# Formation energy and mean nearest-neighbour distance computed for a set of crystals of space group C2/m

Below are the formation energy and mean nearest-neighbour distance of 9 crystals of space group C2/m. They were calculated with VASP, using MS-PBEl. Unlike the other columns, the mean atomic mass was obtained from the formula alone.

```
crystal	formation energy (eV/atom)	mean atomic mass (u)	mean nearest-neighbour distance (Å)
MgVSe2	-1.022	58.3	2.697
Ta2Se5	-0.364	108.1	2.424
Ta2S5	-0.607	74.6	2.302
Sr2AgAuO4	-1.494	68.0	2.182
MgVO2	-2.327	26.8	2.107
Sr2CuAuO4	-1.542	62.5	2.104
AlGa2Ag3O6	-1.426	48.8	1.992
AlGa2Au3O6	-1.327	71.1	1.988
AlGa2Cu3O6	-1.505	37.8	1.899
```

The calculated formation energy was highest for Ta2Se5 (-0.364 eV/atom) and lowest for MgVO2 (-2.327 eV/atom). Crystals with a higher mean atomic mass mostly had a higher formation energy as well.

Sr2AgAuO4 was an exception when compared with MgVSe2. Its mean atomic mass was higher, 68.0 u against 58.3 u, and yet its formation energy was lower, -1.494 eV/atom against -1.022 eV/atom. Another exception was found for Sr2CuAuO4 and AlGa2Ag3O6. The mean atomic mass of Sr2CuAuO4, 62.5 u, was higher than that of AlGa2Ag3O6, 48.8 u, but the formation energy of Sr2CuAuO4, -1.542 eV/atom, was lower than that of AlGa2Ag3O6, -1.426 eV/atom. The mean formation energy was -1.603 eV/atom for the 6 crystals that contain oxygen, and -0.664 eV/atom for the rest. For AlGa2Cu3O6 -1.505 eV/atom, AlGa2Ag3O6 -1.426 eV/atom, AlGa2Au3O6 -1.327 eV/atom, in which one element moved down its group, the formation energy went up at every step.